Calculated values: surface energy and mean nearest-neighbour distance of films with (100) faces

The following 11 films with (100) faces are shown with surface energy and mean nearest-neighbour distance. The calculations used SevenNet-0+D3(BJ) and were run in SevenNet.

| crystal | crystal structure | film | surface energy (J/m²) | mean nearest-neighbour distance (Å) |
|---|---|---|---|---|
| Ga2In3Sb5(100) | C2 | 15.1 Å | 0.614 | 2.76 |
| SrSnN2(100) | P4/nmm | 4.0 Å | 0.936 | 2.15 |
| GaPO4(100) | I-4 | 4.9 Å | 0.917 | 1.59 |
| LaTaSi2O8(100) | I-4m2 | 3.4 Å | 0.925 | 1.73 |
| Ca4SbAsO(100) | I4mm | 4.6 Å | 0.877 | 2.54 |
| Sr2HfSnO6(100) | I4/m | 8.7 Å | 1.425 | 2.12 |
| CsLiTeO4(100) | I-4 | 15.1 Å | 0.382 | 2.02 |
| FeTeSe(100) | Pmn2_1 | 7.4 Å | 1.216 | 2.32 |
| BPS4(100) | I-4 | 10.6 Å | 0.568 | 1.93 |
| BaIF(100) | P4/nmm | 4.6 Å | 0.297 | 2.88 |
| Al2Ga2InP5(100) | Imm2 | 7.8 Å | 0.968 | 2.35 |

No clear link between surface energy and mean nearest-neighbour distance appears in these data. The surface energy ranges from 0.297 J/m² for BaIF(100) to 1.425 J/m² for Sr2HfSnO6(100).